Selected crystals of two elements: calculated volume per atom and density

This table contains calculated volume per atom and density for 12 crystals of two elements. Method: rev-vdW-DF2. Code: VASP. The mean atomic mass is fixed by the formula and does not depend on the calculations.

| crystal | volume per atom (Å³) | density (g/cm³) | mean atomic mass (u) |
|---|---|---|---|
| CsMg3 (Pmm2) | 36.8 | 2.32 | 51 |
| TiO2 (I4_1/amd) | 11.5 | 3.84 | 27 |
| Mg3Sb2 (P-3m1) | 26.2 | 4.00 | 63 |
| SmS (zinc blende) | 33.0 | 4.59 | 91 |
| ZnO (wurtzite) | 12.1 | 5.58 | 41 |
| TaF3 (ReO3 type) | 17.3 | 5.70 | 59 |
| SbAs (R3m) | 26.1 | 6.25 | 98 |
| InTe (I4/mcm) | 32.1 | 6.27 | 121 |
| TaS2 (CdI2 type) | 19.1 | 7.10 | 82 |
| PdTe2 (CdI2 type) | 24.7 | 8.10 | 121 |
| In2Au (antifluorite) | 24.5 | 9.63 | 142 |
| Hf2N (P-6m2) | 15.7 | 13.10 | 124 |

- Sorting by volume per atom does not bring the values of density into any recognizable order.
- In g/cm³, the density is 1.6605 times the ratio of the mean atomic mass (in u) to the volume per atom (in Å³).
- No crystal in the table exceeds CsMg3 in volume per atom (36.8 Å³), and none falls below TiO2 (11.5 Å³).